Results for crystals of three elements: density of states near the Fermi level, degree of spin polarisation near the Fermi level and net spin moment per atom

With VASP, the density of states near the Fermi level, degree of spin polarisation near the Fermi level and net spin moment per atom were computed at the r2SCAN+rVV10 level for 8 crystals of three elements, which are collected in the following table. The mean atomic mass is not a calculated result but follows directly from the chemical formula.

```
crystal         structure  DOS within 0.2 eV of the Fermi level (states/eV per atom)  degree of spin polarisation (%)  net moment per atom (μB)  mean atomic mass (u)
MnGeTe3               R-3                                                        0.4                            99.76                      0.80                   102
CrCo2Ge           Heusler                                                        0.5                            95.30                      1.00                    61
MnTeS               P-6m2                                                        0.3                            83.92                      1.01                    72
SrFeO2             P4/mmm                                                        0.3                            62.64                      0.90                    44
FeCoB2             P2_1/m                                                        0.5                            55.30                      0.31                    34
BaRuO3   cubic perovskite                                                        0.3                            50.81                      0.46                    57
LaCrGe3          P6_3/mmc                                                        0.4                            39.93                      0.38                    82
VPt2Te6              C2/m                                                        0.3                            18.90                      0.23                   134
```

The net spin moment per atom ranges from 0.23 μB for VPt2Te6 to 1.01 μB for MnTeS. For most crystals in the table, a larger net spin moment per atom is accompanied by a higher degree of spin polarisation near the Fermi level. Against this tendency, the degree of spin polarisation near the Fermi level of MnTeS (83.92 %) is lower than that of MnGeTe3 (99.76 %), even though the net spin moment per atom of MnTeS (1.01 μB) is larger than that of MnGeTe3 (0.80 μB).